For 9 crystals of space group P3m1 that contain sulfur, the minimum direct gaps were calculated with HSE03, using VASP, and are collected in the table that follows. The structures on which these results rest had been relaxed with PBEsol beforehand. The mean atomic mass is given for reference. It is determined by the formula rather than by the calculations.

| crystal | mean atomic mass (u) | minimum direct gap (eV) |
|---|---|---|
| Mg2Zn2SeS3 | 44.3 | 2.8 |
| CdHgTeS | 118.2 | 0.2 |
| MgZnPbS3 | 65.5 | 2.2 |
| Mg3HgTe3S | 86.0 | 1.2 |
| Zn4Se3S | 66.3 | 2.4 |
| Cd8Se3S5 | 81.0 | 1.5 |
| LiAlS2 | 24.5 | 2.4 |
| LiInS2 | 46.5 | 1.5 |
| LiGaS2 | 35.2 | 1.5 |

A higher mean atomic mass is generally accompanied by a smaller minimum direct gap in this table. One exception is Zn4Se3S. Its mean atomic mass of 66.3 u exceeds the 35.2 u of LiGaS2, while its minimum direct gap, at 2.4 eV, is larger than that of LiGaS2, at 1.5 eV. The mean minimum direct gap is 2.5 eV among the 3 crystals that contain zinc and 1.4 eV among the rest.